We calculated the effective hole mass, effective electron mass and mean nearest-neighbour distance of 7 crystals of space group Pm. The method was PBEsol, and the program was GPAW. The results fill the table below. The mean atomic mass is not a calculated result. It follows directly from each formula.

<table>
<tr><th>crystal</th><th>hole mass (mₑ)</th><th>electron mass (mₑ)</th><th>mean atomic mass (u)</th><th>mean nearest-neighbour distance (Å)</th></tr>
<tr><td>Al2GaInSe2S4</td><td>0.712</td><td>0.327</td><td>52</td><td>2.3419</td></tr>
<tr><td>Al3Ga2InAs6</td><td>0.162</td><td>0.065</td><td>65</td><td>2.4706</td></tr>
<tr><td>Ga3AlAs4</td><td>0.123</td><td>0.048</td><td>67</td><td>2.4587</td></tr>
<tr><td>Al2GaInSe6</td><td>0.726</td><td>0.195</td><td>71</td><td>2.4026</td></tr>
<tr><td>Ga4Tl4TeSe2S5</td><td>0.482</td><td>0.311</td><td>96</td><td>2.5587</td></tr>
<tr><td>Cd10Te8SeS</td><td>0.125</td><td>0.052</td><td>113</td><td>2.7251</td></tr>
<tr><td>CsRb3Ba4I12</td><td>0.950</td><td>0.964</td><td>123</td><td>3.4659</td></tr>
</table>

The mean nearest-neighbour distance ranges from 2.3419 Å for Al2GaInSe2S4 up to 3.4659 Å for CsRb3Ba4I12. The mean nearest-neighbour distance and the mean atomic mass tend to rise together. Where the mean nearest-neighbour distance is larger, the mean atomic mass is usually higher too. Al3Ga2InAs6 and Al2GaInSe6 go against the trend. The mean nearest-neighbour distance is 2.4706 Å for Al3Ga2InAs6 and 2.4026 Å for Al2GaInSe6. But the mean atomic mass is 65 u for Al3Ga2InAs6 and 71 u for Al2GaInSe6, so it is lower for Al3Ga2InAs6.